### A worked example: Young's modulus, bulk modulus and mean nearest-neighbour distance in elemental crystals

We calculated the Young's modulus, bulk modulus and mean nearest-neighbour distance of 9 elemental crystals with r2SCAN+rVV10, running the calculations in the unnamed plane-wave code. The table gathers the results.

| crystal | structure | Young's modulus (GPa) | bulk modulus (GPa) | mean nearest-neighbour distance (Å) |
|---|---|---|---|---|
| Ir | fcc | 618.12 | 389.6 | 2.7113 |
| W | bcc | 420.91 | 326.9 | 2.7372 |
| Co | fcc | 294.67 | 223.4 | 2.4741 |
| Pd | fcc | 127.13 | 196.2 | 2.7510 |
| Si | I4/mmm | 126.16 | 90.2 | 2.3393 |
| Ag | fcc | 91.52 | 113.7 | 2.8812 |
| Au | fcc | 62.99 | 168.0 | 2.8983 |
| Ti | bcc | 31.75 | 102.4 | 2.8445 |
| S | P3_221 | 21.99 | 17.2 | 2.0723 |

There is a tendency here, though not a strict law. A higher bulk modulus generally goes with a higher Young's modulus. The trend breaks for Au and Si: Au has a higher bulk modulus (168.0 GPa, against 90.2 GPa for Si), but the Young's modulus of Au is lower, at 62.99 GPa against 126.16 GPa. For Young's modulus, the table runs from 21.99 GPa for S up to 618.12 GPa for Ir.